## Elastic constant C12, transverse speed of sound and lattice parameter a of crystals with the zinc-blende structure that contain selenium

For 6 crystals with the zinc-blende structure that contain selenium, the elastic constant C12, transverse speed of sound and lattice parameter a were calculated with PBEsol. The calculations were done in GPAW 26.7.0. The table shows the results.

\begin{tabular}{lrrr}
\hline
crystal & C12 (GPa) & transverse speed of sound (km/s) & a (Å) \\
\hline
NiSe & 99 & 1.333 & 5.251 \\
CuSe & 77 & 1.292 & 5.411 \\
BeSe & 54 & 3.514 & 5.142 \\
ZnSe & 53 & 2.319 & 5.635 \\
HgSe & 47 & 1.333 & 6.147 \\
MgSe & 42 & 2.139 & 5.936 \\
\hline
\end{tabular}

The columns for lattice parameter a and elastic constant C12 show a trend. The elastic constant C12 mostly decreases as the lattice parameter a increases. The trend does not hold for NiSe and BeSe. NiSe has a lattice parameter a of 5.251 Å, while BeSe has 5.142 Å. However, NiSe has an elastic constant C12 of 99 GPa, which is higher than the 54 GPa of BeSe. The largest lattice parameter a in the table belongs to HgSe (6.147 Å). The smallest lattice parameter a belongs to BeSe (5.142 Å).